**Table of densities of states near the Fermi level for crystals of space group I4/mmm**

The densities of states near the Fermi level of 14 crystals of space group I4/mmm were calculated with SCAN, using GPAW 26.7.0, and are collected in the table. All structures were first relaxed using PBEsol. The mean atomic mass needs no calculation beyond the formula itself.

```
crystal	DOS within 0.2 eV of the Fermi level (states/eV per atom)	mean atomic mass (u)
BaFe2P2	0.49	62.2
Al3Ni	0.49	34.9
BaIr2P2	0.48	116.7
LuNi2B2C	0.47	54.3
TiAl3	0.41	32.2
HfCo2Si2	0.39	70.5
NaLi2Ga2	0.38	35.3
BaAg2As2	0.37	100.6
Al3Cu	0.33	36.1
Al3Ag	0.33	47.2
SrCu2Ge2	0.30	72.0
LaCu2Ge2	0.26	82.3
MoSi2	0.06	50.7
WSi2	0.06	80.0
```

In this table the density of states near the Fermi level and the mean atomic mass show no clear relation. For the 3 crystals that contain silicon, the mean density of states near the Fermi level is 0.17 states/eV per atom. The remaining crystals give 0.39 states/eV per atom.